### Calculated effective hole mass and band gap of crystals that contain aluminium

Calculations with PBEsol, performed in FLEUR MaX-R8.1, provide the effective hole mass and band gap of the 10 crystals that contain aluminium shown below. The geometries come from an earlier relaxation with r2SCAN. Unlike the other columns, the mean atomic mass is derived from the formula rather than from the calculations.

| crystal | hole mass (mₑ) | band gap (eV) | mean atomic mass (u) |
|---|---|---|---|
| AlCuSeS (Pmm2) | 0.42 | 1.0 | 50.39 |
| Sc3AlN4 (P-43m) | 1.94 | 2.4 | 27.23 |
| SrTiAl2O6 (R32) | 1.28 | 1.9 | 28.54 |
| ScAlO3 (R3c) | 1.11 | 4.7 | 23.99 |
| Al3GaSbAs3 (R3m) | 0.16 | 0.5 | 62.15 |
| AlGaTe5 (I-4) | 0.44 | 1.3 | 104.96 |
| Al2SbAs (P-4m2) | 0.18 | 0.6 | 62.66 |
| Zn2AlInO5 (P6_3/mmc) | 1.28 | 1.6 | 39.17 |
| LiTiAlPd (F-43m) | 1.18 | 0.8 | 47.05 |
| Al2Ga2SbAs3 (Cmm2) | 0.12 | 0.4 | 67.49 |

The largest effective hole mass belongs to Sc3AlN4 (1.94 mₑ), the smallest to Al2Ga2SbAs3 (0.12 mₑ). A larger effective hole mass tends to go with a larger band gap, although the relation is not strict. Compared with ScAlO3, Zn2AlInO5 has a larger effective hole mass (1.28 mₑ versus 1.11 mₑ) but a smaller band gap (1.6 eV versus 4.7 eV), contrary to the general pattern. Separating the 3 crystals that contain antimony from the rest gives mean effective hole mass values of 0.15 mₑ and 1.09 mₑ respectively.